For 14 point defects in crystals that contain copper, I ran HSE06 calculations in the unnamed plane-wave code and collected the density of states near the Fermi level, distance to the site's neighbours and change in volume per atom in the table below.

| crystal | crystal structure | defect | DOS within 0.4 eV of the Fermi level (states/eV per atom) | mean distance to neighbours (Å) | change in volume (%) |
|---|---|---|---|---|---|
| Cu3BiSe4 | I-42m | W-doped, cell of 32 atoms | 0.201 | 2.3489 | -0.920 |
| Al2Cu | I4/mcm | 25% Nb | 0.328 | 2.6990 | 6.993 |
| Cu3SbS4 | I-42m | 6.25% N | 0.247 | 1.9754 | -3.062 |
| TiAlCu2 | Heusler | Ga-doped, cell of 32 atoms | 0.332 | 2.6099 | -0.084 |
| Cu2GeS3 | Imm2 | As-doped, cell of 30 atoms | 0.105 | 2.3446 | 0.933 |
| Cu3Pd | Cu3Au type | 8.33% Au | 0.237 | 2.6899 | 2.929 |
| Cu3AsS4 | I-42m | Sb-doped, cell of 32 atoms | 0.084 | 2.5550 | 2.146 |
| Nb2Al3Cu | P6_3/mmc | 25% Pd | 0.261 | 2.5120 | 0.841 |
| SrCu2O3 | Cmmm | 5.56% F | 0.227 | 2.1252 | 0.869 |
| MgCu2O3 | Pmmn | C-doped, cell of 48 atoms | 0.198 | 1.9762 | 0.282 |
| Cu2GeSe2S | Imm2 | Ga-doped, cell of 30 atoms | 0.141 | 2.3899 | -0.355 |
| AlCuPt2 | P4/mmm | Sn-doped, cell of 32 atoms | 0.179 | 2.7628 | 1.691 |
| CuAsS | Pnma | Pb-doped, cell of 48 atoms | 0.120 | 2.7043 | 1.283 |
| BaCu6As2 | P4/mmm | 25% Ge | 0.260 | 2.4407 | 0.379 |

The extremes of the change in volume per atom are Al2Cu with 25% Nb at 6.993 % and Cu3SbS4 with 6.25% N at -3.062 %. There is a tendency for the distance to the site's neighbours to be larger where the change in volume per atom is larger. An exception to this is As-doped Cu2GeS3 compared with Ga-doped TiAlCu2. Its change in volume per atom is larger (0.933 % against -0.084 %), and still its distance to the site's neighbours (2.3446 Å) is smaller than that of Ga-doped TiAlCu2 (2.6099 Å).